**Crystals with the cubic Laves structure: net spin moment per atom and degree of spin polarisation near the Fermi level**

Calculations with r2SCAN, performed in VASP, provide the net spin moment per atom and degree of spin polarisation near the Fermi level of 7 crystals with the cubic Laves structure, which are shown in the table. While the other quantities were calculated, the mean atomic mass is obtained simply from the formula.

| crystal | net moment per atom (μB) | degree of spin polarisation (%) | mean atomic mass (u) |
|---|---|---|---|
| Fe2Ni | 2.049 | 51 | 56.8 |
| YFe2 | 1.238 | 71 | 66.9 |
| HfFe2 | 1.215 | 4 | 96.7 |
| ZrMn2 | 0.882 | 5 | 67.0 |
| HfCo2 | 0.674 | 0 | 98.8 |
| YCo2 | 0.657 | 71 | 68.9 |
| TiTa2 | 0.463 | 63 | 136.6 |

Among the crystals in the table, Fe2Ni has the largest net spin moment per atom, at 2.049 μB, and TiTa2 the smallest, at 0.463 μB. Crystals with a higher mean atomic mass tend to have a smaller net spin moment per atom, although the relation is not strict. Not every pair follows this rule. With 96.7 u against 67.0 u, HfFe2 has a higher mean atomic mass than ZrMn2, but its net spin moment per atom is larger: 1.215 μB compared with 0.882 μB.